## Elastic constant C33, phonon-limited resistivity at 300 K and minimum optical phonon frequency for a set of elemental crystals

The elastic constant C33, phonon-limited resistivity at 300 K and minimum optical phonon frequency of 6 elemental crystals are given in the table below. None of these values is measured: each was calculated with PBEsol in the unnamed code.

```
crystal,C33 (GPa),resistivity from phonons at 300 K (μΩ cm),min. optical phonon at Γ (cm⁻¹)
Lu (hcp),102,39,71.9
Cu (hcp),300,2,113.7
Sc (hcp),106,41,136.7
Ti (P6/mmm),260,51,139.1
Os (hcp),890,7,168.5
Be (hcp),384,3,471.9
```

- Looking at the minimum optical phonon frequency, the two ends of the range are Be at 471.9 cm⁻¹ and Lu at 71.9 cm⁻¹.
- There is a general tendency for the minimum optical phonon frequency to be higher where the elastic constant C33 is higher.
- Cu and Sc are a case where the tendency fails, since Cu has the higher elastic constant C33 (300 GPa compared with 106 GPa) but a minimum optical phonon frequency that is lower (113.7 cm⁻¹ compared with 136.7 cm⁻¹).